# Band gap, surface energy and mean nearest-neighbour distance computed for a set of films with (010) faces that contain oxygen

The band gap, surface energy and mean nearest-neighbour distance of 6 films with (010) faces that contain oxygen were computed at the PBEsol level with VASP. The table below collects the results.

```
crystal           crystal structure    film  band gap (eV)  surface energy (J/m²)  mean nearest-neighbour distance (Å)
CdPdO3(010)                      Cc  14.2 Å          0.000                   0.52                               1.9589
Ba2Bi2Se3O2(010)               C2/m   6.2 Å          0.000                   0.78                               2.4402
HfWO4(010)                     Cmmm   6.9 Å          0.000                   0.97                               1.9707
Mg4ZnO5(010)                   Immm   6.3 Å          2.681                   0.97                               2.0965
GeSnO4(010)                    Cmmm  16.4 Å          0.851                   1.16                               1.9327
TiO2(010)                    P2_1/c   4.9 Å          2.877                   1.77                               1.8044
```

As a tendency, the surface energy was higher for crystals with a larger band gap. Mg4ZnO5(010) was an exception when compared with GeSnO4(010). Its band gap was larger, 2.681 eV against 0.851 eV, and yet its surface energy was lower, 0.97 J/m² against 1.16 J/m².